**Data on crystals of two elements: Poisson's ratio and Young's modulus**

The values in this table are calculated Poisson's ratio and Young's modulus for 9 crystals of two elements, obtained with CHGNet 0.3.0+D3(BJ) as implemented in the chgnet package.

| crystal | structure | Poisson's ratio | Young's modulus (GPa) |
|---|---|---|---|
| AlAs | zinc blende | 0.426 | 19.57 |
| HfSe2 | Pa-3 | 0.408 | 73.23 |
| AlSb | zinc blende | 0.485 | 5.01 |
| CdS | zinc blende | 0.350 | 53.81 |
| ZnTe | P6_222 | 0.442 | 21.02 |
| MgTe | rock salt | 0.375 | 46.55 |
| HfSe2 | CdI2 type | 0.337 | 29.40 |
| GaAs | zinc blende | 0.478 | 12.96 |
| CdTe | zinc blende | 0.472 | 5.38 |

Where the Poisson's ratio is higher, the Young's modulus is mostly lower. HfSe2 (Pa-3) departs from this pattern relative to HfSe2 (CdI2 type). Its Poisson's ratio is higher, 0.408 against 0.337, while its Young's modulus is higher, 73.23 GPa against 29.40 GPa. The highest Young's modulus in the table belongs to HfSe2 (Pa-3), at 73.23 GPa, and the lowest to AlSb, at 5.01 GPa.